# Computed density of states near the Fermi level, formation energy, density and volume per atom for a set of crystals of space group C2/m

Values of density of states near the Fermi level, formation energy, density and volume per atom are given for 12 crystals of space group C2/m. They were obtained from LDA calculations run in CP2K 2026.2.

\begin{tabular}{lrrrr}
\hline
crystal & DOS within 0.2 eV of the Fermi level (states/eV per atom) & formation energy (eV/atom) & density (g/cm³) & volume per atom (Å³) \\
\hline
CsYNi4As4 & 0.6 & -0.5102 & 6.6 & 19.058 \\
CdSe3N & 0.3 & 0.2303 & 5.8 & 20.830 \\
CrMoB8 & 0.1 & -0.2596 & 5.1 & 7.698 \\
In2Ni3Bi2 & 0.5 & -0.0244 & 10.7 & 18.312 \\
CoGe & 0.5 & -0.2412 & 8.7 & 12.508 \\
Ga4Te3Se3 & 0.3 & -0.2863 & 6.4 & 23.199 \\
In4PClO4 & 0.3 & -1.1925 & 5.6 & 17.457 \\
CsLaNi4As4 & 0.6 & -0.4934 & 7.3 & 18.427 \\
ZnTe3N & 0.5 & 0.3328 & 6.5 & 23.464 \\
Ni2Cu3 & 0.7 & 0.0330 & 9.6 & 10.617 \\
Al3Cu & 0.3 & -0.0651 & 4.2 & 14.250 \\
Al2Ni & 0.4 & -0.2945 & 4.9 & 12.710 \\
\hline
\end{tabular}

The volume per atom ranges from 7.698 Å³ for CrMoB8 to 23.464 Å³ for ZnTe3N. The data show no systematic dependence of volume per atom on formation energy.